For 6 hydrogen interstitials in crystals that contain oxygen, SIESTA 5.4.2 calculations at the PBE level give the maximum gap near the Fermi level and maximum atomic spin moment shown below.

```
crystal    crystal structure                            defect  max. gap near the Fermi level (eV)  max. spin moment of an atom (μB)
ZrHfSi2O8              I-4m2  H interstitial, cell of 37 atoms                                4.58                              0.41
Al2O3                   R-3c  H interstitial, cell of 41 atoms                                2.48                              0.43
ZrO2                fluorite  H interstitial, cell of 25 atoms                                1.48                              0.60
TaNbO5                    Pm  H interstitial, cell of 29 atoms                                1.46                              0.89
Ti2MnNiO6                 R3  H interstitial, cell of 41 atoms                                0.49                              4.29
WO3                   P4/nmm  H interstitial, cell of 33 atoms                                0.20                              0.87
```

By and large, the crystals with the larger maximum gap near the Fermi level are those with the smaller maximum atomic spin moment. Compare the H interstitial in TaNbO5 with the H interstitial in WO3. With 1.46 eV, the H interstitial in TaNbO5 has the larger maximum gap near the Fermi level (against 0.20 eV), yet its maximum atomic spin moment of 0.89 μB is larger than the 0.87 μB of the H interstitial in WO3. Maximum gap near the Fermi level ranges from 0.20 eV for the H interstitial in WO3 to 4.58 eV for the H interstitial in ZrHfSi2O8.